# Table of crystals of space group Pm that contain boron with their band gaps

I calculated the band gaps for 9 crystals of space group Pm that contain boron with HSE06, using VASP, and put the results in the table below. The atomic positions and cells were relaxed with r2SCAN first, and the calculations here were run on those structures. Mean atomic mass is just worked out from the formula, so it isn't a computed result like the other columns.

```
crystal	band gap (eV)	mean atomic mass (u)
Ni3PdB2	0.000	50.7
GaIn2BSb4	0.000	99.7
Ga2B2Sb3As	0.000	75.2
AlBSbAs	0.182	58.6
Ga2InBAs4	0.442	70.6
B4PN3	1.928	14.5
Sc3Al3B2N8	3.215	21.8
Sc3Al3GaBN8	3.376	25.5
Sc2Al3B3N8	3.511	19.7
```

Broadly, the crystals with a higher mean atomic mass are the ones with a smaller band gap, though there are exceptions. One exception is Ga2InBAs4 compared with Ni3PdB2: the mean atomic mass of Ga2InBAs4 is higher (70.6 u against 50.7 u), but its band gap is larger, at 0.442 eV against 0.000 eV. For the 3 crystals that contain scandium, the mean band gap is 3.367 eV. For all the others it is 0.425 eV.